**Minimum direct gaps across a set of crystals that contain sodium**

None of the values in this table are measured. The minimum direct gaps of these 9 crystals that contain sodium come from HSE03 calculations carried out in VASP. The crystal structures were relaxed beforehand with a different method, PBE. The mean atomic mass in the table is not a calculated result. It follows directly from the chemical formula.

```
crystal	minimum direct gap (eV)	mean atomic mass (u)
Na2BrCl (R-3m)	5.2	40
NaNO3 (R-3c)	5.0	17
Na5ICl4 (P4/mmm)	3.6	38
Na3PSe2S2 (Fmm2)	2.4	40
K5NaS3 (P-62m)	2.1	35
NaGe3P3 (Pmc2_1)	1.9	48
K5NaSe3 (P-62m)	1.8	51
NaLiNb2S6 (R3)	1.5	41
Na2InCuP2 (P-4m2)	0.6	48
```

The largest minimum direct gap in the table belongs to Na2BrCl, at 5.2 eV, and the smallest to Na2InCuP2, at 0.6 eV. Compare minimum direct gap and mean atomic mass and you find that the larger the minimum direct gap, the lower the mean atomic mass, in most but not all cases. Na2BrCl and K5NaS3 run against this: Na2BrCl has the larger minimum direct gap (5.2 eV against 2.1 eV), yet its mean atomic mass is higher (40 u against 35 u). The 3 crystals that contain phosphorus have a mean minimum direct gap of 1.6 eV. For the others the mean is 3.2 eV.